**Calculated net spin moments per atom across crystals of space group P-6m2**

The table lists the net spin moments per atom of 9 crystals of space group P-6m2, which we calculate with vdW-DF-C09 in SIESTA. The formula alone fixes the mean atomic mass, so the calculations do not affect it.

| crystal | net moment per atom (μB) | mean atomic mass (u) |
|---|---|---|
| VCrS4 | 0.07 | 38.5 |
| VWO4 | 0.08 | 49.8 |
| Ti2ReWS8 | 0.03 | 60.2 |
| V2ReWS8 | 0.05 | 60.7 |
| Ti3Fe3Sn2 | 0.57 | 68.6 |
| Cr3Fe3Sn2 | 0.86 | 70.1 |
| Mn3Fe3Sn2 | 1.39 | 71.2 |
| Fe3Ni3Sn2 | 0.90 | 72.6 |
| VWTe2Se2 | 0.15 | 108.0 |

Where the net spin moment per atom is larger, the mean atomic mass is usually higher too. VCrS4 and Ti2ReWS8 run against this tendency: VCrS4 has the larger net spin moment per atom of the two (0.07 μB against 0.03 μB), yet its mean atomic mass, 38.5 u, is lower than that of Ti2ReWS8, 60.2 u. The net spin moment per atom ranges from 0.03 μB for Ti2ReWS8 to 1.39 μB for Mn3Fe3Sn2.